**Effective hole mass, volume per atom and formation energy of crystals that contain tungsten**

Below are the effective hole mass, volume per atom and formation energy of 13 crystals that contain tungsten. They were calculated with LDA. The program was SIESTA 5.4.2.

| crystal | hole mass (mₑ) | volume per atom (Å³) | formation energy (eV/atom) |
|---|---|---|---|
| W4Te7Se (P3m1) | 1.169 | 23.76 | -0.050 |
| WMoTe4 (Pmma) | 1.330 | 24.35 | -0.114 |
| W2Te3Se (C2/m) | 1.368 | 23.26 | -0.115 |
| WMo3Te8 (Imm2) | 1.353 | 24.46 | -0.165 |
| W2TeSe3 (Pmc2_1) | 0.911 | 20.94 | -0.382 |
| Cu2WS4 (I-42m) | 0.799 | 19.54 | -0.513 |
| WSe2 (P6_3/mmc) | 0.796 | 19.80 | -0.529 |
| W4TeSe5S2 (P3m1) | 1.141 | 19.48 | -0.577 |
| W2TeS3 (C2/m) | 0.747 | 18.83 | -0.783 |
| WMoSe2S2 (P3m1) | 0.734 | 18.23 | -0.868 |
| WMoSe2S2 (P-6m2) | 0.715 | 18.29 | -0.903 |
| WMoO6 (P4cc) | 1.735 | 12.85 | -2.387 |
| BaW2PbO8 (I-4) | 2.574 | 15.07 | -2.646 |

No clear link between the effective hole mass and the volume per atom appears in this table. The mean effective hole mass is 0.827 mₑ for the 5 crystals that contain sulfur. It is 1.405 mₑ for all other crystals.

A calculated result does not prove that a crystal can be made. Some of these crystals exist only on paper.